### Table of density and volume per atom for crystals that contain sulfur

For 10 crystals that contain sulfur, the density and volume per atom were calculated with LDA using SIESTA 5.4.2. The values are given below. The column with the mean atomic mass is derived from the formula, not from the calculated results.

| crystal | density (g/cm³) | volume per atom (Å³) | mean atomic mass (u) |
|---|---|---|---|
| MgS (rock salt) | 2.739 | 17.1 | 28 |
| ZnCu3S4 (P-43m) | 4.637 | 17.2 | 48 |
| AlAgS2 (I-42d) | 4.064 | 20.3 | 50 |
| Zr2SeS3 (P3m1) | 4.557 | 21.7 | 60 |
| MgS (R3m) | 2.089 | 22.4 | 28 |
| SnSeS (C2/m) | 5.411 | 23.5 | 77 |
| HfTeS (P6_3mc) | 7.822 | 23.9 | 113 |
| HgS (P6_3mc) | 7.685 | 25.1 | 116 |
| MgScS2I (I-4m2) | 3.391 | 25.5 | 52 |
| Sb2TeSeS (Pm) | 5.952 | 26.9 | 96 |

The largest volume per atom in the table is found for Sb2TeSeS (26.9 Å³), and the smallest volume per atom for MgS (rock salt) (17.1 Å³). Where a crystal has a higher mean atomic mass than another, its volume per atom is in most cases larger as well. Exceptions exist, such as AlAgS2 compared with MgS (R3m). The mean atomic mass of AlAgS2 (50 u) is higher than that of MgS (R3m) (28 u), but its volume per atom (20.3 Å³) is smaller than 22.4 Å³.